The table below lists the density and volume per atom of 6 crystals that contain indium, all calculated with RPBE+D4 in VASP 6.6.1.

```
crystal     structure  density (g/cm³)  volume per atom (Å³)
InAs        rock salt             6.97                 22.59
InAs      zinc blende             5.54                 28.45
In2Au    antifluorite             9.84                 24.01
InPd        CsCl type            10.52                 17.47
InAs         wurtzite             5.53                 28.48
InP         rock salt             6.00                 20.19
```

A higher density mostly goes together with a smaller volume per atom in this table, although some crystals depart from this. In2Au is an exception: its density is higher than that of InP (9.84 g/cm³ against 6.00 g/cm³), yet its volume per atom is larger, 24.01 Å³ against 20.19 Å³. The atoms of In2Au take up more room than those of InP, yet In2Au is denser. The explanation is that its atoms are heavier on average, at 142.2 u against 72.9 u, and since density is mean atomic mass over volume per atom, the mass wins. If we separate the 3 crystals that contain arsenic from the rest, the mean volume per atom is 26.51 Å³ in the first group and 20.56 Å³ in the second. The largest volume per atom in the table belongs to InAs (wurtzite) (28.48 Å³), the smallest to InPd (17.47 Å³).